Calculations with PBEsol in the unnamed plane-wave code gave density, net spin moment per atom and transverse speed of sound for 6 crystals of space group C2/c. The results are listed below. No calculation is needed for the mean atomic mass. The formula gives it.

| crystal | density (g/cm³) | net moment per atom (μB) | transverse speed of sound (km/s) | mean atomic mass (u) |
|---|---|---|---|---|
| Co5B2 | 8.45 | 0.72 | 3.43 | 45.18 |
| Mn5B2 | 7.74 | 0.26 | 3.84 | 42.33 |
| Fe5B2 | 7.73 | 1.31 | 3.81 | 42.98 |
| SrCoGe2O6 | 5.21 | 0.30 | 2.87 | 38.78 |
| FeTeO4F | 4.46 | 0.71 | 2.46 | 38.06 |
| FeSO4F | 3.36 | 0.71 | 3.33 | 24.41 |

The transverse speed of sound is highest for Mn5B2 (3.84 km/s) and lowest for FeTeO4F (2.46 km/s). Where the transverse speed of sound is higher, the density is mostly higher too.

Mn5B2 does not follow this. Its transverse speed of sound is higher than that of Co5B2, 3.84 km/s against 3.43 km/s. Yet its density is lower: 7.74 g/cm³ against 8.45 g/cm³. Of the crystals in the table, 3 contain boron. Mean transverse speed of sound of this group: 3.69 km/s. Mean transverse speed of sound of the others: 2.89 km/s.